Here the volume per atom and density of 10 crystals that contain indium are shown. Each value was calculated in VASP 6.6.1, with r2SCAN as the method.

```
crystal     structure  volume per atom (Å³)  density (g/cm³)
AlGa2InPN3         Pm                 14.23              5.2
In2NiAg3           Pm                 17.52              9.7
In3W            Fm-3m                 21.02             10.4
LiIn2Ge         F-43m                 21.95              5.8
Al2InP3          P3m1                 22.13              3.3
InCuAu2Sn4       P2/m                 23.35              9.3
AlIn2P3         I-4m2                 23.82              4.1
AlInAsP           R3m                 24.26              4.2
InAgSb2         P-6m2                 26.48              7.3
In4HgSb4Se         Cm                 34.29              5.9
```

The largest volume per atom in the table is found for In4HgSb4Se (34.29 Å³), and the smallest volume per atom for AlGa2InPN3 (14.23 Å³). If the density and the volume per atom of the crystals are compared, no clear pattern is found. Density equals mean atomic mass divided by volume per atom. With the mass in u and the volume in Å³, a factor of 1.6605 converts the quotient to g/cm³.